### Table of Fermi velocity and density of states near the Fermi level for crystals of space group P6/mmm

Table lists 16 crystals of space group P6/mmm with Fermi velocity and density of states near the Fermi level, calculated with PBE in Quantum ESPRESSO.

```
crystal  mean Fermi velocity (×10⁵ m/s)  DOS within 0.2 eV of the Fermi level (states/eV per atom)
Zr                                3.188                                                       0.98
CrB2                              2.993                                                       0.73
YCd2                              5.298                                                       0.73
TaAl2                             3.959                                                       0.66
HfP2                              7.342                                                       0.64
BaSb2                             4.874                                                       0.64
TaGa2                             4.324                                                       0.53
HgBi2                             9.584                                                       0.50
CaGa2                             5.673                                                       0.48
SrGa2                             5.199                                                       0.46
TaC2                              7.524                                                       0.46
VB2                               4.836                                                       0.41
TaB2                              8.457                                                       0.35
NbB2                              8.117                                                       0.34
HfC2                              8.817                                                       0.28
Li2Pt                             8.041                                                       0.24
```

Of all entries, Zr has the highest density of states near the Fermi level and Li2Pt the lowest (0.98 states/eV per atom and 0.24 states/eV per atom). Crystals with a higher Fermi velocity mostly have a lower density of states near the Fermi level. Counterexample: Fermi velocity of HfP2 is higher than that of VB2 (7.342 ×10⁵ m/s, 4.836 ×10⁵ m/s), yet the density of states near the Fermi level of HfP2 is higher (0.64 states/eV per atom, 0.41 states/eV per atom). VB2 0.41 states/eV per atom, NbB2 0.34 states/eV per atom, TaB2 0.35 states/eV per atom. No steady trend in density of states near the Fermi level down the group.